Using GPAW with PBEsol, I obtained the volume per atom and Fermi velocity of 19 crystals that contain germanium, listed in the table below. I derived the mean atomic mass from the chemical formula, not from the calculations.

| crystal | volume per atom (Å³) | mean Fermi velocity (×10⁵ m/s) | mean atomic mass (u) |
|---|---|---|---|
| ZrSiGe2 (R3m) | 24.371 | 2.03 | 66 |
| HfSiGe2 (R3m) | 24.345 | 2.16 | 88 |
| VAlGe2 (R3m) | 18.066 | 2.27 | 56 |
| Fe2GeO (Cmmm) | 11.560 | 2.67 | 50 |
| CoNiSiGe (P4mm) | 11.893 | 3.33 | 55 |
| IrRuGePb (P4mm) | 16.132 | 4.01 | 143 |
| TiTaGe2 (Cmmm) | 16.040 | 4.41 | 94 |
| GeSn (P-3m1) | 28.589 | 4.46 | 96 |
| NiGeS2 (P-3m1) | 15.241 | 4.73 | 49 |
| TaWGe2 (P4/mmm) | 17.111 | 4.91 | 128 |
| TaGe (NiAs type) | 16.495 | 5.30 | 127 |
| CoSiGe (half-Heusler) | 13.563 | 6.47 | 53 |
| GeC (NiAs type) | 10.457 | 6.72 | 42 |
| TaSiGe (I4mm) | 15.188 | 7.63 | 94 |
| GeSiC2 (Pmm2) | 11.624 | 7.63 | 31 |
| Si3Ge (R-3m) | 22.360 | 8.25 | 39 |
| SiGePb2 (C222) | 24.049 | 10.57 | 129 |
| SiGeSn2 (C222) | 21.764 | 11.05 | 85 |
| GaGe (I-4m2) | 18.271 | 11.66 | 71 |

I could not identify a clear trend linking the Fermi velocities to the mean atomic masses in this set. GaGe has the highest Fermi velocity in the table, at 11.66 ×10⁵ m/s, while the lowest Fermi velocity, 2.03 ×10⁵ m/s, belongs to ZrSiGe2.